**Results for films that contain nitrogen: mean nearest-neighbour distance and surface energy**

Below are 11 films that contain nitrogen. For each, the mean nearest-neighbour distance and surface energy were calculated with SevenNet-0, using SevenNet 0.13.0.

| crystal | crystal structure | film | mean nearest-neighbour distance (Å) | surface energy (J/m²) |
|---|---|---|---|---|
| Nb2CN(100) | Imm2 | 9.0 Å | 2.16 | 1.917 |
| TaNbN2(100) | Imm2 | 7.2 Å | 2.11 | 2.374 |
| AlIn2As2N(100) | Imm2 | 5.8 Å | 2.29 | 0.437 |
| Hf2Ti2NbN5(010) | Imm2 | 8.8 Å | 2.11 | 1.193 |
| Zr6CN5(100) | C2/m | 14.7 Å | 2.25 | 2.033 |
| TiN(110) | rock salt | 9.0 Å | 2.05 | 2.548 |
| Sc5AlN6(100) | C2/m | 14.2 Å | 2.13 | 2.223 |
| AlWN2(11-20) | P3m1 | 7.5 Å | 1.91 | 1.020 |
| AlN(10-10) | wurtzite | 5.4 Å | 1.79 | 1.917 |
| ZrN(110) | rock salt | 9.8 Å | 2.21 | 2.065 |
| InAlN2(010) | Pmn2_1 | 17.7 Å | 1.97 | 2.704 |

In this table, the mean nearest-neighbour distance and the surface energy show no clear relation. Among these crystals, the surface energy of InAlN2(010) is highest, namely 2.704 J/m². That of AlIn2As2N(100) is lowest, namely 0.437 J/m².